The following table gathers calculated longitudinal speed of sound, Grüneisen parameter and formation energy for 10 crystals of space group P4/mmm. The calculations were performed in UPET at the PET-OMAD-S level.

| crystal | longitudinal speed of sound (km/s) | Grüneisen parameter at 300 K | formation energy (eV/atom) |
|---|---|---|---|
| TiAlN2 | 9.902 | 1.15 | -1.5232 |
| LaSn2Pb | 2.895 | 1.57 | -0.5121 |
| HfTa3C4 | 5.946 | 1.70 | -0.7894 |
| ZrHfN2 | 6.482 | 1.72 | -1.9550 |
| Ta3Nb | 3.639 | 1.77 | 0.0014 |
| TaNbC2 | 6.527 | 2.12 | -0.6614 |
| TiVC2 | 9.355 | 2.27 | -0.7355 |
| LaSnPb2 | 2.543 | 2.30 | -0.4431 |
| CuAu | 3.701 | 2.77 | -0.0587 |
| PdIr | 5.050 | 3.07 | 0.1741 |

The Grüneisen parameter ranges from 1.15 for TiAlN2 to 3.07 for PdIr. There is a general tendency for the formation energy to be higher in those crystals whose Grüneisen parameter is larger. The tendency does not hold for ZrHfN2 and LaSn2Pb. Although the Grüneisen parameter of ZrHfN2 is larger (1.72 as against 1.57), its formation energy of -1.9550 eV/atom is lower than the -0.5121 eV/atom of LaSn2Pb. Another case of this kind concerns TiVC2 and Ta3Nb. Although the Grüneisen parameter of TiVC2 is larger (2.27, as opposed to 1.77 for Ta3Nb), its formation energy is lower, namely -0.7355 eV/atom against 0.0014 eV/atom.